We ran MACE-MPA-0+D3(BJ) calculations in MACE on 11 crystals that contain tungsten and collected their density and mean nearest-neighbour distance in the table below. Keep in mind that the mean atomic mass is fixed by the formula and is not an output of the calculations.

```
crystal    structure  density (g/cm³)  mean atomic mass (u)  mean nearest-neighbour distance (Å)
WMoSe6          Pmma              4.8                 94.20                               2.3564
Zn6WO8         Fm-3m              7.1                 46.94                               2.1279
WMoSe4          C2/m              8.0                 99.28                               2.5306
WMoTeS3         Imm2              7.1                 83.93                               2.4621
W4Se5S3           Pm              8.6                102.20                               2.4652
W2SeS3        P2_1/m              8.2                 90.47                               2.4262
W3MoSe8         Imm2              8.6                106.60                               2.5349
W2Se3S          P2/m              8.9                106.11                               2.4801
WMo3Se3S5       P3m1              6.5                 72.41                               2.4405
AlIn5WO12         P1              7.0                 51.42                               1.9877
WTeS           P-6m2              9.0                114.50                               2.5755
```

Of all the entries, WTeS has the largest mean nearest-neighbour distance, at 2.5755 Å, and AlIn5WO12 has the smallest, at 1.9877 Å. There is a rough trend in the table: a larger mean nearest-neighbour distance mostly comes with a higher mean atomic mass. Take WMoTeS3 (mean nearest-neighbour distance 2.4621 Å, mean atomic mass 83.93 u) and WMoSe6 (mean nearest-neighbour distance 2.3564 Å, mean atomic mass 94.20 u). The first has the larger mean nearest-neighbour distance, but its mean atomic mass is lower, which goes against the trend.